**Crystals of the NiAs type: calculated density, lattice parameter c and Poisson's ratio**

For 10 crystals of the NiAs type I calculated the density, lattice parameter c and Poisson's ratio with MACE-MPA-0, running the calculations in MACE. The results are in the table that follows.

| crystal | density (g/cm³) | c (Å) | Poisson's ratio |
|---|---|---|---|
| SiGe | 4.550 | 6.090 | 0.3716 |
| GaP | 4.897 | 6.155 | 0.3561 |
| NiS | 5.595 | 5.299 | 0.4012 |
| NiSe | 7.331 | 5.256 | 0.4081 |
| SmGd | 7.705 | 11.609 | 0.2487 |
| NbSe | 8.123 | 7.150 | 0.2802 |
| InN | 8.132 | 5.702 | 0.3754 |
| NiTe | 8.254 | 5.347 | 0.3314 |
| PdSb | 8.960 | 5.596 | 0.3732 |
| NiPd | 10.237 | 8.482 | 0.3187 |

I find the highest Poisson's ratio for NiSe, 0.4081, and the lowest for SmGd, 0.2487. On the whole, the lattice parameter c is smaller where the Poisson's ratio is higher, though not in every case. SiGe and NiTe go against this: with 0.3716 against 0.3314, SiGe has the higher Poisson's ratio, while its lattice parameter c (6.090 Å) is larger than that of NiTe (5.347 Å). The series NiS 0.4012, NiSe 0.4081, NiTe 0.3314 differs in a single element, taken from successive rows of one group, yet the Poisson's ratio does not move steadily one way.